# Calculated maximum zone-centre phonon frequency without LO shift, effective electron mass, refractive index and static permittivity for crystals of space group Pnma

The table below lists maximum zone-centre phonon frequency without LO shift, effective electron mass, refractive index and static permittivity for 7 crystals of space group Pnma, calculated with r2SCAN in the unnamed code.

| crystal | max. phonon at Γ, no LO shift (cm⁻¹) | electron mass (mₑ) | long-wavelength refractive index | static relative permittivity |
|---|---|---|---|---|
| ZrO2 | 691 | 1.2 | 2.40 | 28 |
| BiBrO | 497 | 0.6 | 2.40 | 25 |
| ScTa3O9 | 921 | 1.1 | 2.31 | 49 |
| BaF2 | 338 | 0.8 | 1.57 | 11 |
| LaScSe3 | 267 | 0.9 | 2.88 | 23 |
| LaLuSe3 | 208 | 1.1 | 2.69 | 19 |
| PbF2 | 357 | 0.8 | 1.85 | 40 |

In most pairs of crystals, the one with the higher static permittivity also has the higher maximum zone-centre phonon frequency without LO shift. The tendency does not hold for LaScSe3 and BaF2. Although LaScSe3 has the higher static permittivity, 23 compared with 11, its maximum zone-centre phonon frequency without LO shift of 267 cm⁻¹ is lower than the 338 cm⁻¹ of BaF2.